The table lists the Young's modulus, elastic constant C44, elastic constant C12 and elastic constant C11 of 21 crystals that contain tellurium, as calculated with PET-OMat-S+D3(BJ) in UPET 0.3.1.

```
crystal	structure	Young's modulus (GPa)	C44 (GPa)	C12 (GPa)	C11 (GPa)
Na2SnTeO6	R-3	181.17	58.83	92.62	261
Zn2TeS	P3m1	59.86	17.30	48.90	93
Mo4Te3Se5	P3m1	84.67	20.65	45.97	158
Cd2TeS	P3m1	32.60	9.25	40.65	65
Zn5Te3S2	R3m	63.16	20.24	37.21	93
HgTe	zinc blende	42.47	23.80	35.25	53
Mg5Te4Se	I-4	29.98	16.31	31.45	51
HgZnTe2	R3m	42.77	14.59	30.91	67
Bi3Te2Se	P-3m1	46.37	28.40	30.42	71
Bi3Te2S	P-3m1	41.13	23.48	28.80	65
Zn3TeSe2	I-4m2	63.85	33.43	26.73	99
In8Te2Se3S3	P3m1	38.27	10.94	23.29	62
ZnPbTe2	P6_3mc	26.77	5.57	21.65	53
Al6Ga2Te2Se3S3	P3m1	47.31	9.27	21.11	91
Ga4Te3S	P3m1	40.17	8.97	20.47	75
In8Te4Se3S	P3m1	34.60	9.43	20.15	55
GaTlTeSe	P-6m2	38.96	10.62	19.57	59
InTe	P-6m2	33.22	10.56	19.54	50
BiAsTe2Se	R3m	52.30	24.58	19.41	73
HgPbTe2	R3m	19.37	4.94	14.98	35
Ga2Te5	I4/m	46.52	19.91	5.91	50
```

A tendency is seen for the elastic constant C11 to be higher in crystals whose Young's modulus is higher. This does not hold for Ga2Te5 and Cd2TeS. The Young's modulus of Ga2Te5 is higher, 46.52 GPa against 32.60 GPa, while its elastic constant C11 is lower, 50 GPa against 65 GPa.